### Distance to the site's neighbours, maximum gap near the Fermi level and substitution energy of mercury-doped crystals

For 8 mercury-doped crystals, the distance to the site's neighbours, maximum gap near the Fermi level and substitution energy were calculated with r2SCAN in the unnamed code. The results are listed in the table below.

```
crystal      crystal structure                      defect  mean distance to neighbours (Å)  max. gap near the Fermi level (eV)  substitution energy (eV)
CdTe                    P3_121  Hg-doped, cell of 24 atoms                             2.88                                0.41                     0.736
ZnTe                  wurtzite  Hg-doped, cell of 36 atoms                             2.81                                1.64                     0.830
GaAlSb2                  I-42d  Hg-doped, cell of 40 atoms                             2.77                                0.99                     1.180
GaInCuAgSe4                I-4  Hg-doped, cell of 32 atoms                             2.67                                0.35                     1.492
GaCuSe2                  I-42d  Hg-doped, cell of 32 atoms                             2.62                                0.54                     1.488
Al4As3P                   Amm2  Hg-doped, cell of 64 atoms                             2.59                                1.57                     2.434
Ga5As4P                     Cm  Hg-doped, cell of 30 atoms                             2.59                                0.91                     1.873
InCuO2                    R-3m  Hg-doped, cell of 28 atoms                             2.38                                0.51                     3.923
```

Sorted by distance to the site's neighbours, the crystals fall roughly into the reverse order by substitution energy. A larger distance to the site's neighbours usually comes with a lower substitution energy. Compare Hg-doped GaInCuAgSe4 (distance to the site's neighbours 2.67 Å, substitution energy 1.492 eV) with Hg-doped GaCuSe2 (distance to the site's neighbours 2.62 Å, substitution energy 1.488 eV). The distance to the site's neighbours is larger for Hg-doped GaInCuAgSe4, but the substitution energy is higher, contrary to the tendency.

Defect energies are for neutral defects, with atoms exchanged with the pure elements.